The density of states near the Fermi level and Fermi velocity shown below were computed for 9 crystals of two elements using revPBE in FLEUR MaX-R8.1. The geometries were taken from an earlier relaxation with r2SCAN. The column for mean atomic mass is derived from the chemical formula rather than from the calculations.

| crystal | structure | DOS within 0.2 eV of the Fermi level (states/eV per atom) | mean atomic mass (u) | mean Fermi velocity (×10⁵ m/s) |
|---|---|---|---|---|
| AlCo | CsCl type | 0.4 | 42.96 | 3.2 |
| InPt3 | Cu3Au type | 0.8 | 175.01 | 3.9 |
| TiSi | Cmmm | 0.6 | 37.98 | 4.4 |
| HfSi | Cmmm | 0.5 | 103.29 | 5.0 |
| SrGa2 | P6/mmm | 0.4 | 75.69 | 5.4 |
| MoB | Cmcm | 0.5 | 53.38 | 5.7 |
| AlRh | CsCl type | 0.3 | 64.95 | 5.7 |
| NbGe2 | I4/mmm | 0.3 | 79.39 | 6.9 |
| AlPd | CsCl type | 0.3 | 66.70 | 10.5 |

In terms of Fermi velocity, the table spans from AlCo, at 3.2 ×10⁵ m/s, up to AlPd, at 10.5 ×10⁵ m/s. On the whole, the density of states near the Fermi level is lower where the Fermi velocity is higher, although the trend is not strict. Among the departures from this tendency is TiSi. Its Fermi velocity of 4.4 ×10⁵ m/s exceeds the 3.2 ×10⁵ m/s of AlCo, whereas its density of states near the Fermi level (0.6 states/eV per atom) is higher than the 0.4 states/eV per atom found for AlCo.